# Calculated mean nearest-neighbour distance, ionisation energy and surface energy for films that contain tin

For 17 films that contain tin, the mean nearest-neighbour distance, ionisation energy and surface energy given below were obtained from r2SCAN calculations performed in VASP.

```
crystal            crystal structure    film  mean nearest-neighbour distance (Å)  ionisation energy (eV)  surface energy (J/m²)
HfSnO4(100)                     Cmmm  13.4 Å                                2.020                     7.8                    1.2
ZnSnO3(0001)                     R-3   4.7 Å                                1.930                     6.9                    0.5
SnO2(001)                   P4_2/mnm   4.8 Å                                1.968                     6.5                    2.3
HfSnS4(110)                     Imma  10.4 Å                                2.447                     6.5                    0.4
Zn2SnO4(010)                    Pbam   9.7 Å                                1.936                     6.4                    0.6
Sr2HfSnO6(100)                  I4/m  11.4 Å                                2.118                     6.3                    1.4
ZrSnS4(110)                     Imma   5.1 Å                                2.394                     6.3                    0.4
Sn3N4(10-10)                  P6_3/m   7.6 Å                                2.009                     6.0                    1.5
PbSnS2(010)                     Amm2   8.2 Å                                2.623                     5.4                    0.3
Ge4SnTe4Se(11-20)                R3m   6.3 Å                                2.650                     5.1                    0.4
GeSnSeS(11-20)                   R3m   8.0 Å                                2.550                     4.9                    0.2
GeSnTe2(010)                      Cm   8.6 Å                                2.827                     4.9                    0.2
Sn2Pb3Se4S(11-20)                R3m   4.2 Å                                2.752                     4.8                    0.2
Sn3TeSe2(100)                   Immm   4.4 Å                                2.791                     4.6                    0.1
Sn2Pb3S5(010)                   C2/m   5.8 Å                                2.603                     4.5                    0.1
KSn2AsBr2(11-20)               P-6m2   8.3 Å                                2.929                     4.3                    0.2
Mg2Sn(111)              antifluorite  15.7 Å                                2.888                     3.4                    0.5
```

Across the table, mean nearest-neighbour distance and ionisation energy tend to run in opposite directions: crystals with a larger mean nearest-neighbour distance mostly have a lower ionisation energy. The tendency does not hold for HfSnS4(110) relative to Sn3N4(10-10): with 2.447 Å against 2.009 Å, HfSnS4(110) has the larger mean nearest-neighbour distance, but its ionisation energy of 6.5 eV is higher than that of Sn3N4(10-10), 6.0 eV.

Among the entries, the highest ionisation energy belongs to HfSnO4(100), at 7.8 eV, and the lowest to Mg2Sn(111), at 3.4 eV. A mean ionisation energy of 6.8 eV is found for the 5 crystals that contain oxygen, against 5.1 eV for the rest.